**Effective electron mass and band gap for a set of crystals that contain oxygen**

For 14 crystals that contain oxygen, the table gives effective electron mass and band gap. The values come from PBEsol calculations run in SIESTA 5.4.2. The structures used here had earlier been relaxed with PBE. The mean atomic mass follows directly from each formula and is not a result of the calculations.

| crystal | structure | electron mass (mₑ) | band gap (eV) | mean atomic mass (u) |
|---|---|---|---|---|
| BaSr2Hf4PbO12 | I4/mmm | 0.787 | 3.34 | 71.3 |
| TiSnPb2O6 | Pmm2 | 0.602 | 1.66 | 67.7 |
| BaCaSn2O6 | P4/mmm | 0.142 | 0.52 | 51.1 |
| SnO2 | Pa-3 | 0.090 | 0.36 | 50.2 |
| GaInO3 | I4/mcm | 0.107 | 0.32 | 46.5 |
| GaSbO4 | P3_121 | 0.405 | 2.09 | 42.6 |
| ZrO2 | Pnma | 0.738 | 4.06 | 41.1 |
| TaInSi2O8 | I-4m2 | 1.380 | 3.38 | 40.0 |
| AlGaSnO5 | P2/m | 0.273 | 1.82 | 36.9 |
| Zn2Al2CdO6 | R3m | 0.272 | 0.75 | 35.7 |
| Sc2ZnO4 | spinel | 0.419 | 3.00 | 31.3 |
| Al3InO6 | Pc | 0.324 | 3.21 | 29.2 |
| Si3SnO8 | C2 | 0.833 | 3.38 | 27.6 |
| Mg5Zn2O7 | I4/mmm | 0.291 | 2.40 | 26.0 |

The largest band gap in the table belongs to ZrO2, at 4.06 eV, and the smallest to GaInO3, at 0.32 eV. Crystals with a larger effective electron mass mostly have a larger band gap as well. TiSnPb2O6 and Al3InO6 go against this: TiSnPb2O6 has the larger effective electron mass of the two (0.602 mₑ against 0.324 mₑ), yet its band gap is smaller, 1.66 eV against 3.21 eV.